Each of the 7 point defects in crystals that contain germanium in this table has its change in volume per atom and distance to the site's neighbours from an RPBE calculation run in VASP 6.6.1.

```
crystal     crystal structure                      defect  change in volume (%)  mean distance to neighbours (Å)
SiGe7                   P-43m   P-doped, cell of 32 atoms                   0.9                            2.494
Si3Ge                    P3m1   P-doped, cell of 36 atoms                  −0.4                            2.417
SiGe4                   I-4m2  Bi-doped, cell of 50 atoms                   2.1                            2.726
Si8Ge7C                  Amm2                    14.3% As                  −0.2                            2.437
CoNiSi2Ge2                R3m  Al-doped, cell of 24 atoms                   4.9                            2.585
LaCu2Ge2               I4/mmm                      25% Al                   0.6                            2.514
Si2GeC                 P6_3mc                    6.25% Ga                   0.7                            2.205
```

As a rule, though not without exceptions, the change in volume per atom is larger where the distance to the site's neighbours is larger. One pair that goes against it is Si8Ge7C with 14.3% As and Si2GeC with 6.25% Ga. Although Si8Ge7C with 14.3% As has the larger distance to the site's neighbours, 2.437 Å compared with 2.205 Å, its change in volume per atom of −0.2 % is smaller than the 0.7 % of Si2GeC with 6.25% Ga. Across the table, changes in volume per atom run from −0.4 % for P-doped Si3Ge to 4.9 % for Al-doped CoNiSi2Ge2.